## Work function and density of states near the Fermi level: calculated values for films that contain silver

The 7 films that contain silver in this table are compared by work function and density of states near the Fermi level. The calculations used PBEsol and were run in SIESTA. All calculations used structures previously relaxed with PBE.

\begin{tabular}{lrrrr}
\hline
crystal & crystal structure & film & work function (eV) & DOS within 0.2 eV of the Fermi level (states/eV per atom) \\
\hline
AgAu(10-11) & R-3m & 7.5 Å & 4.8 & 0.29 \\
Al3Cu4AgPt2(010) & Cm & 8.4 Å & 4.5 & 0.38 \\
GaAg2Sn(11-20) & P-6m2 & 4.8 Å & 4.3 & 0.44 \\
CuAgSn(001) & I4/mmm & 12.8 Å & 4.3 & 0.35 \\
Al2CuAg(11-20) & R3m & 4.3 Å & 4.0 & 0.39 \\
AlCoAg(11-20) & P3m1 & 4.2 Å & 4.0 & 0.95 \\
Hf2Ag(100) & I4/mmm & 4.8 Å & 3.3 & 1.29 \\
\hline
\end{tabular}

Of the crystals listed, Hf2Ag(100) has the highest density of states near the Fermi level, 1.29 states/eV per atom, and AgAu(10-11) has the lowest, 0.29 states/eV per atom. Crystals with a higher density of states near the Fermi level tend to have a smaller work function. Al3Cu4AgPt2(010) and CuAgSn(001) run against this tendency. Although the density of states near the Fermi level of Al3Cu4AgPt2(010) is higher, 0.38 states/eV per atom as against 0.35 states/eV per atom, its work function (4.5 eV) is larger than that of CuAgSn(001) (4.3 eV). Among the 3 crystals that contain copper, the density of states near the Fermi level averages 0.37 states/eV per atom, and among the others it averages 0.74 states/eV per atom.